### Maximum gap near the Fermi level, defect formation energy, maximum atomic spin moment and outward shift of the neighbours of nitrogen vacancies in crystals that contain nitrogen

The following values of the maximum gap near the Fermi level, defect formation energy, maximum atomic spin moment and outward shift of the neighbours refer to 9 nitrogen vacancies in crystals that contain nitrogen and were obtained from PBE calculations performed with VASP.

| crystal | crystal structure | defect | max. gap near the Fermi level (eV) | defect formation energy (eV) | max. spin moment of an atom (μB) | mean outward shift of neighbours (Å) |
|---|---|---|---|---|---|---|
| TiSiN2O | Cc | N vacancy (next to 2 Si and 1 Ti), cell of 29 atoms | 1.596 | 4.155 | 0.387 | -0.11 |
| Li16Nb2N8O | R-3 | N vacancy (site 1 of 2), cell of 26 atoms | 1.385 | 4.249 | 0.296 | 0.10 |
| Al3Ga2InN6 | Cm | N vacancy (site 2 of 6), cell of 35 atoms | 1.890 | 4.375 | 0.171 | 0.01 |
| AlN | – | N vacancy, sheet, cell of 31 atoms | 2.792 | 3.142 | 0.041 | -0.05 |
| Si2GeN4 | P1 | N vacancy (site 8 of 16), cell of 27 atoms | 1.731 | 4.152 | 0.153 | -0.08 |
| Ge3N4 | I-43d | N vacancy, cell of 27 atoms | 0.823 | 2.368 | 0.103 | -0.08 |
| YN | zinc blende | N vacancy, cell of 31 atoms | 1.111 | 0.718 | 0.063 | 0.09 |
| AgNO3 | R3c | N vacancy, cell of 39 atoms | 0.646 | 2.242 | 0.293 | -0.35 |
| Al2GaN3 | R3 | N vacancy (site 1 of 4), cell of 47 atoms | 3.066 | 6.106 | 0.033 | 0.00 |

The defect formation energy ranges from 0.718 eV for the N vacancy in YN to 6.106 eV for the N vacancy in Al2GaN3. Crystals with a higher defect formation energy tend, on the whole, to have a larger maximum gap near the Fermi level as well. An exception is the N vacancy in Li16Nb2N8O compared with the N vacancy in AlN: its defect formation energy is higher, 4.249 eV against 3.142 eV, yet its maximum gap near the Fermi level, 1.385 eV, is smaller than the 2.792 eV of the N vacancy in AlN. A mean defect formation energy of 4.541 eV is found for the 3 entries that contain aluminium, compared with 2.981 eV for the rest of the table.